Effective electron mass, ionisation energy and electron affinity of single layers

The table below lists the effective electron mass, ionisation energy and electron affinity of 7 single layers, all calculated with LDA in Quantum ESPRESSO 7.5. Structures: relaxed earlier with r2SCAN, then used as they were.

\begin{tabular}{lrrr}
\hline
crystal & electron mass (mₑ) & ionisation energy (eV) & electron affinity (eV) \\
\hline
HfSn3S8 & 0.3 & 6.8 & 6.141 \\
ZrSn3S8 & 0.4 & 6.8 & 6.194 \\
ZrS3 & 0.5 & 6.2 & 5.138 \\
MoSeS & 0.5 & 5.9 & 4.378 \\
Al2TeSe & 0.4 & 5.7 & 4.029 \\
GaInSeS & 0.3 & 5.7 & 4.005 \\
Mo2TeSe2S & 0.5 & 5.5 & 4.116 \\
\hline
\end{tabular}

- Crystals with a higher ionisation energy mostly have a larger electron affinity as well, though not in every case.
- GaInSeS and Mo2TeSe2S go against this. GaInSeS has the higher ionisation energy of the two (5.7 eV against 5.5 eV), yet its electron affinity is smaller: 4.005 eV against 4.116 eV.
- Splitting the table: 4 crystals contain selenium, and their mean electron affinity is 4.132 eV, against 5.824 eV for the remaining ones.
- The electron affinity runs from 4.005 eV for GaInSeS up to 6.194 eV for ZrSn3S8.